Crystals of space group I4_1/amd that contain oxygen: band gap and volume per atom from calculation

The table lists the calculated band gap and volume per atom of 15 crystals of space group I4_1/amd that contain oxygen, obtained at the LDA level with SIESTA 5.4.2.

```
crystal  band gap (eV)  volume per atom (Å³)
HfO2               4.3                13.508
HfGeO4             4.1                11.323
ZrO2               3.8                13.979
TaBO4              3.5                 8.607
ZrHfO4             3.5                10.466
NbBO4              2.7                 8.675
GeO2               2.2                10.456
LiInO2             2.0                10.691
TiO2               2.0                11.052
SrCu2O2            1.7                13.802
BaCu2O2            1.4                15.595
CaCu2O2            1.3                12.303
BSbO4              1.1                 9.159
CuO2               0.0                10.362
BiO2               0.0                17.809
```

The volumes per atom did not follow the band gaps in any evident way. At one end of the range was BiO2, with a volume per atom of 17.809 Å³. At the other was TaBO4, with 8.607 Å³.